What you see in the table are the density and lattice parameter a of 11 crystals of the Cu3Au type, calculated with PBEsol+D3(BJ) using GPAW. We didn't compute the mean atomic mass. It is set by the formula of each crystal.

```
crystal,mean atomic mass (u),density (g/cm³),a (Å)
Pt3Sn,175.99,18.76,3.96
Au3Pd,174.33,18.04,4.00
CuAu3,163.61,17.66,3.95
PtMo3,120.73,13.66,3.89
Cu3Pt,96.43,13.37,3.63
Cu3Pd,74.26,10.42,3.62
AlCo3,50.95,7.90,3.50
In3Sb,116.55,7.77,4.64
ScGa3,63.53,6.68,3.98
Ti3Sn,65.58,6.57,4.05
Ti3Nb,59.13,6.11,4.01
```

As a rough pattern, crystals with a higher density also tend to have a higher mean atomic mass, though not every pair follows it. Not every pair fits. For AlCo3 the density is 7.90 g/cm³ and for Ti3Sn it is 6.57 g/cm³, so AlCo3 is ahead there. Its mean atomic mass, however, is lower: 50.95 u for AlCo3, 65.58 u for Ti3Sn. The volume per atom of Ti3Sn is 16.58 Å³, against 10.71 Å³ for AlCo3. That is why Ti3Sn is less dense even though its atoms are heavier, since density is mean atomic mass divided by volume per atom. For the 3 crystals that contain platinum, the density averages 15.26 g/cm³, compared with 10.14 g/cm³ for the remaining ones.